# Crystals that contain cobalt: density of states near the Fermi level and volume per atom

The table lists 11 crystals that contain cobalt with their density of states near the Fermi level and volume per atom. All values were calculated with PBE in VASP.

```
crystal            DOS within 0.2 eV of the Fermi level (states/eV per atom)  volume per atom (Å³)
FeCo (Amm2)                                                              0.9                  11.4
CoSbO4 (I-4m2)                                                           0.4                  12.0
Al4CoNi2Cu (Pmmm)                                                        0.5                  12.3
Al2CoNi2Pt (P4mm)                                                        0.8                  12.4
Co3Si2SeS (R3m)                                                          0.5                  13.3
Co3Pt2W5 (P4/mmm)                                                        0.7                  14.1
TiVCoSi2 (I-4m2)                                                         1.1                  14.2
Nb2Co3Mo3 (Amm2)                                                         1.3                  14.5
Ta3Co2Mo (Fmm2)                                                          0.9                  15.2
Nb2AlCoS2 (Pm)                                                           0.4                  15.3
Al2Ga2CoAu (R-3m)                                                        0.5                  17.2
```

In this table, the density of states near the Fermi level does not follow the volume per atom in any clear way. The volume per atom is almost equal for Ta3Co2Mo (15.2 Å³) and Nb2AlCoS2 (15.3 Å³). The density of states near the Fermi level is 0.9 states/eV per atom for Ta3Co2Mo and 0.4 states/eV per atom for Nb2AlCoS2.